The following table gathers 17 crystals that contain zirconium, together with their band gap and effective electron mass as calculated at the r2SCAN level in GPAW 26.7.0. The structures entering these calculations come from an earlier relaxation with PBE. The mean atomic mass in the table is not a result of the calculations, since it follows directly from the chemical formula.

```
crystal            structure  mean atomic mass (u)  band gap (eV)  electron mass (mₑ)
Zr3Si5C8                P3m1                  31.9           1.04                0.89
ZrSi5C6                 P3m1                  25.3           1.16                0.82
ZrGeO4                 P-4m2                  38.0           1.34                0.28
ZrSO            half-Heusler                  46.4           1.52                0.54
ZrTiPb2O6               P4mm                  64.9           2.13                0.96
ZrHfPb2O6               P4mm                  78.0           2.61                0.33
Sr2ZrTiO6             P4/mmm                  41.0           2.77                0.68
BaSrZrTiO6             F-43m                  46.0           2.80                0.67
K2ZrAl2O6               R-3m                  29.0           3.41                0.49
SrZrO3      cubic perovskite                  45.4           3.86                0.52
K2ZrB2O6                R-3m                  26.1           4.09                1.11
K2ZrAlBO6                R3m                  27.6           4.09                0.52
ZrHf2SnO8              I-42m                  57.9           4.23                0.93
ZrO2                I4_1/amd                  41.1           4.45                0.66
Sr2ZrSnO6               I4/m                  48.1           4.49                0.50
ZrHfO4                 P-4m2                  55.6           4.81                0.92
Zr2GeO6                 C222                  39.0           5.02                0.66
```

Of all the crystals here, K2ZrB2O6 has the largest effective electron mass (1.11 mₑ), while ZrGeO4 has the smallest (0.28 mₑ). A plot of the band gap against the effective electron mass would show the points scattered without a clear trend. With effective electron masses of 0.67 mₑ and 0.66 mₑ, BaSrZrTiO6 and Zr2GeO6 are practically alike in this respect, but their band gaps of 2.80 eV and 5.02 eV are clearly apart.